Band gap and mean nearest-neighbour distance of films that contain silver

Calculated band gap and mean nearest-neighbour distance of 7 films that contain silver. Method vdW-DF-cx, program SIESTA.

\begin{tabular}{lrrrr}
\hline
crystal & crystal structure & film & band gap (eV) & mean nearest-neighbour distance (Å) \\
\hline
Al2CuAgO4(11-20) & P-6m2 & 7.3 Å & 1.1 & 1.88 \\
LiAgCl2(11-20) & R3m & 8.0 Å & 3.0 & 2.41 \\
Cu2Ag3Cl5(110) & – & 10 Å, Cu at the surface & 0.8 & 2.52 \\
CuAg(11-20) & R-3m & 5.5 Å & 0.0 & 2.58 \\
Ti5Cu3Ag2(100) & – & 8 Å, Ag at the surface & 0.0 & 2.62 \\
AgCl(110) & – & 10 Å, Ag at the surface & 1.0 & 2.70 \\
In10Ag2Hg3(100) & – & 9 Å, Ag at the surface & 0.0 & 3.03 \\
\hline
\end{tabular}

- Crystals with a larger band gap mostly have a smaller mean nearest-neighbour distance.
- Against the trend, AgCl(110) has a larger band gap than CuAg(11-20), 1.0 eV against 0.0 eV, while its mean nearest-neighbour distance of 2.70 Å is larger than the 2.58 Å of CuAg(11-20).
- 3 crystals contain chlorine. Their mean band gap is 1.6 eV, that of the others 0.3 eV.